Calculations with r2SCAN+rVV10 in the unnamed plane-wave code gave the band gaps listed here. The table holds 11 crystals of space group Cm. These calculations start from structures relaxed with PBE. Mean atomic mass comes from the formula alone. No calculation is needed.

| crystal | band gap (eV) | mean atomic mass (u) |
|---|---|---|
| Fe2CoNi | 0.000 | 57 |
| MgSnBi2O6 | 3.148 | 66 |
| Ge4SeS3 | 0.396 | 58 |
| TaNb3As2P2 | 0.000 | 84 |
| FeSnBi2O6 | 0.000 | 69 |
| Zn2Al3InO8 | 2.587 | 32 |
| Ga3In3B2N8 | 0.431 | 43 |
| TaNb3Bi2As2 | 0.000 | 128 |
| SiGeSnN4 | 1.519 | 39 |
| TaNb3Sb2As2 | 0.000 | 107 |
| MnZnS2 | 2.099 | 46 |

Consider the 3 crystals that contain oxygen. On average their band gap is 1.912 eV. The remaining crystals average 0.556 eV. Crystals with a higher mean atomic mass mostly have a smaller band gap. MgSnBi2O6 and Ga3In3B2N8 are one exception. The mean atomic mass of MgSnBi2O6 is higher (66 u against 43 u). But its band gap is larger (3.148 eV against 0.431 eV).